## Computed density of states near the Fermi level and density for crystals of two elements

Take 10 crystals of two elements. Their density of states near the Fermi level and density, as listed below, were obtained from PBEsol calculations in VASP 6.6.1.

| crystal | DOS within 0.2 eV of the Fermi level (states/eV per atom) | density (g/cm³) |
|---|---|---|
| Pt7Rh3 (P3m1) | 1.85 | 18.95 |
| Fe2Pt (I4/mmm) | 0.93 | 13.35 |
| NiHg (P4/mmm) | 0.61 | 14.47 |
| InNi (WC type) | 0.59 | 9.12 |
| Mn2S3 (R-3c) | 0.56 | 4.78 |
| Nb2S5 (I4/mmm) | 0.44 | 2.44 |
| Ga2Ni (P-3m1) | 0.43 | 7.92 |
| NiSn2 (P-3m1) | 0.41 | 8.27 |
| PdSi (P4/nmm) | 0.25 | 8.00 |
| Si3Sn (P2_1/m) | 0.20 | 3.67 |

Pt7Rh3 has the highest density here, 18.95 g/cm³. Nb2S5 has the lowest, 2.44 g/cm³. Put the density next to the density of states near the Fermi level. Where the density is higher, the density of states near the Fermi level is mostly higher as well. NiSn2 and Mn2S3 break the pattern. The density of NiSn2 is higher: 8.27 g/cm³ against 4.78 g/cm³. But its density of states near the Fermi level is lower: 0.41 states/eV per atom against 0.56 states/eV per atom.